Computed maximum gap near the Fermi level and defect formation energy of point defects in crystals that contain silicon

This table holds maximum gap near the Fermi level and defect formation energy of 11 point defects in crystals that contain silicon. None of it is measured. I calculated everything with PBEsol in Quantum ESPRESSO.

| crystal | crystal structure | defect | max. gap near the Fermi level (eV) | defect formation energy (eV) |
|---|---|---|---|---|
| Al2SiO5 | P-1 | O vacancy (site 5 of 10), cell of 31 atoms | 3.4 | 6.90 |
| Si3GeO8 | Cmmm | O vacancy (site 2 of 3), cell of 23 atoms | 3.0 | 5.34 |
| MgZnSi2O6 | R3 | O vacancy (next to 1 Mg and 2 Si), cell of 39 atoms | 2.9 | 6.44 |
| Al2Ga2SiO8 | C2/m | O vacancy (next to 1 Al and 3 Ga), cell of 38 atoms | 2.9 | 5.83 |
| Zn2SiO4 | I-42d | Li interstitial, cell of 29 atoms | 2.7 | 0.75 |
| Si2GeN4 | P2_1/m | Cu interstitial, cell of 29 atoms | 1.9 | 3.85 |
| SiO2 | P3_221 | Cu interstitial, cell of 28 atoms | 1.6 | 4.52 |
| Si5SnC6 | P3m1 | Sn-on-Si antisite (site 1 of 5), cell of 48 atoms | 0.6 | 2.59 |
| HfSiC2 | P6_3mc | Si-on-C antisite (next to 1 Hf and 3 Si), cell of 32 atoms | 0.6 | 0.76 |
| HfSi4GeN8 | I-4 | Si interstitial, cell of 29 atoms | 0.5 | 3.34 |
| Si | P6_3/mmc | Li interstitial, cell of 37 atoms | 0.3 | 0.04 |

The defect formation energy is highest for the O vacancy in Al2SiO5, with 6.90 eV, and lowest for the Li interstitial in Si, with 0.04 eV. Crystals with a higher defect formation energy mostly have a larger maximum gap near the Fermi level too. The Si interstitial in HfSi4GeN8 and the Li interstitial in Zn2SiO4 go against this. The Si interstitial in HfSi4GeN8 has the higher defect formation energy (3.34 eV against 0.75 eV), yet its maximum gap near the Fermi level is smaller: 0.5 eV against 2.7 eV. Defect energies are for neutral defects, with atoms exchanged with the pure elements.